Crystals that contain lutetium compared by Poisson's ratio, bulk modulus, longitudinal speed of sound and volume per atom

Below are 12 crystals that contain lutetium with their Poisson's ratio, bulk modulus, longitudinal speed of sound and volume per atom, each calculated with PBE using GPAW 26.7.0.

| crystal | structure | Poisson's ratio | bulk modulus (GPa) | longitudinal speed of sound (km/s) | volume per atom (Å³) |
|---|---|---|---|---|---|
| LuTl3 | Cu3Au type | 0.372 | 46.21 | 2.3 | 26.617 |
| LuIn3 | Cu3Au type | 0.312 | 54.98 | 3.1 | 24.364 |
| LuGa3 | Cu3Au type | 0.267 | 69.23 | 3.8 | 18.745 |
| LuHg | CsCl type | 0.321 | 70.35 | 2.9 | 24.521 |
| LuAg | CsCl type | 0.314 | 74.16 | 3.4 | 22.722 |
| LuAl3 | Cu3Au type | 0.187 | 79.88 | 5.3 | 18.418 |
| LuH2 | fluorite | 0.223 | 92.14 | 4.3 | 10.526 |
| LuS | rock salt | 0.319 | 102.99 | 4.3 | 19.548 |
| LuYP2O8 | I-4m2 | 0.299 | 136.60 | 6.5 | 12.085 |
| LuYV2O8 | I-4 | 0.321 | 143.19 | 6.2 | 11.861 |
| LuScP2O8 | I-4m2 | 0.288 | 143.21 | 6.9 | 11.390 |
| LuY2B6 | R-3m | 0.141 | 169.17 | 7.6 | 11.776 |

LuY2B6 has the highest bulk modulus in the table (169.17 GPa), and LuTl3 has the lowest (46.21 GPa). As a rule, a higher longitudinal speed of sound goes with a higher bulk modulus in this table. One exception: LuAl3 has a higher longitudinal speed of sound than LuS (5.3 km/s against 4.3 km/s), while its bulk modulus is lower (79.88 GPa against 102.99 GPa). In the series LuAl3 79.88 GPa, LuGa3 69.23 GPa, LuIn3 54.98 GPa, LuTl3 46.21 GPa, one element moves down its group, and the bulk modulus falls at each step. The 3 crystals that contain yttrium have a mean bulk modulus of 149.65 GPa, the others one of 81.46 GPa. The densities are probably slightly low, since PBE usually gives slightly larger volumes than measured.